# A table of change in volume per atom and distance to the site's neighbours for point defects in crystals that contain gallium

We calculated the change in volume per atom and distance to the site's neighbours for 14 point defects in crystals that contain gallium, using LDA in CP2K, and collected the results in the table that follows.

| crystal | crystal structure | defect | change in volume (%) | mean distance to neighbours (Å) |
|---|---|---|---|---|
| GaBSb2 | R3m | 25% Sn | 3.129 | 2.7004 |
| GaAlN2 | P3m1 | 12.5% Sn | 2.953 | 2.0783 |
| ScGaN2 | R-3m | 25% Ca | 2.929 | 2.2760 |
| GaB4P2N3 | R3m | Pb-doped, cell of 40 atoms | 2.692 | 2.0854 |
| AlGa4Sb5 | Imm2 | 12.5% Ge | 1.377 | 2.6809 |
| GaCuHg2Te4 | I-4 | Zn-doped, cell of 40 atoms | 1.078 | 2.6194 |
| Ga3Sb2P | P3m1 | 8.33% Ge | 0.765 | 2.5488 |
| AlGaIn2P4 | P-4m2 | 25% Sn | 0.433 | 2.5151 |
| GaAl3As4 | C2/m | 6.25% Se, −1.2% biaxial strain in the (11-20) plane | 0.148 | 2.7007 |
| AlGa3Sb2As2 | Pmm2 | 12.5% Ge | 0.011 | 2.4232 |
| Ga3AlAs4 | Pmm2 | Zn-doped, cell of 32 atoms | −0.303 | 2.4051 |
| GaInSbAs | P3m1 | Ge-doped, cell of 36 atoms | −0.325 | 2.5267 |
| AlGaAsN | P3m1 | 12.5% C | −0.703 | 1.9235 |
| AlGaInAs3 | P3m1 | Si-doped, cell of 24 atoms | −1.635 | 2.3810 |

If you try to line up the changes in volume per atom against the distances to the site's neighbours, no clear pattern comes out for these crystals. If you split the table, the 4 crystals that contain nitrogen come to a mean distance to the site's neighbours of 2.0908 Å, and the rest to 2.5501 Å. If you run down the column, GaAl3As4 with 6.25% Se has the largest distance to the site's neighbours at 2.7007 Å, and AlGaAsN with 12.5% C has the smallest at 1.9235 Å.